**Crystals that contain nickel: Fermi velocity, density of states near the Fermi level and degree of spin polarisation near the Fermi level**

We use VASP to calculate, with TPSS, the Fermi velocity, density of states near the Fermi level and degree of spin polarisation near the Fermi level of 14 crystals that contain nickel. The table collects the results. All structures here are relaxed beforehand with PBEsol.

```
crystal,mean Fermi velocity (×10⁵ m/s),DOS within 0.2 eV of the Fermi level (states/eV per atom),degree of spin polarisation (%)
MnNiSb (half-Heusler),8.4,0.2,95.0
CoNi2Pd (Pmm2),2.2,1.3,77.9
Fe2CoNi (P4/mmm),2.5,1.1,75.3
NiPd (P-3m1),2.2,1.8,73.5
Co2NiCu (I4/mmm),2.8,1.0,70.6
InCo2Ni (I4/mmm),2.6,1.1,70.6
Ni2Cu (I4/mmm),2.5,1.3,69.9
NiPt (R-3m),3.8,1.2,62.0
FeNi (WC type),3.4,0.8,55.1
FeCoNiPd (Pmmm),4.4,0.5,43.7
FeNi (P4/mmm),4.9,0.6,36.5
FeCoNiPt (Pmmm),4.3,0.6,33.8
MnCoNiPt (Pmm2),2.9,0.9,26.4
MnFeNiPt (Pmmm),3.2,1.0,23.8
```

The density of states near the Fermi level and the Fermi velocity mostly move in opposite directions in this table. NiPt and Co2NiCu break the tendency. The density of states near the Fermi level is higher for NiPt (1.2 states/eV per atom, against 1.0 states/eV per atom), while the Fermi velocity is higher for NiPt (3.8 ×10⁵ m/s, against 2.8 ×10⁵ m/s). The density of states near the Fermi level is highest for NiPd and lowest for MnNiSb: 1.8 states/eV per atom against 0.2 states/eV per atom.